I ran PBE+D3(BJ) calculations in VASP 6.6.1 for 7 films with (0001) faces. The table gives their electron affinity, ionisation energy and minimum direct gap. The crystal structures had been relaxed beforehand with PBE, a different method from the one used here.

```
crystal        crystal structure   film  electron affinity (eV)  ionisation energy (eV)  minimum direct gap (eV)
Na3P(0001)              P6_3/mmc  8.8 Å                     2.2                   2.674                      0.5
Al2O3(0001)                 R-3c  4.4 Å                     2.3                   5.563                      3.3
InCu3O2(0001)               R-3m  6.5 Å                     3.8                   4.725                      0.9
Ga2O3(0001)                 R-3c  4.5 Å                     4.0                   6.176                      2.2
SiO2(0001)                P3_221  9.2 Å                     4.9                   8.389                      3.6
GeO2(0001)                P3_121  9.6 Å                     5.0                   8.245                      3.3
Ge3N4(0001)               P6_3/m  6.2 Å                     5.1                   6.183                      1.1
```

The ionisation energy of SiO2(0001) is the highest here, 8.389 eV. The ionisation energy of Na3P(0001) is the lowest, 2.674 eV. Crystals with a larger electron affinity mostly have a higher ionisation energy as well. It is a tendency, not a strict rule. Compare Ge3N4(0001) with SiO2(0001). Ge3N4(0001) has the larger electron affinity of the two, 5.1 eV against 4.9 eV. Its ionisation energy is still lower, 6.183 eV against 8.389 eV.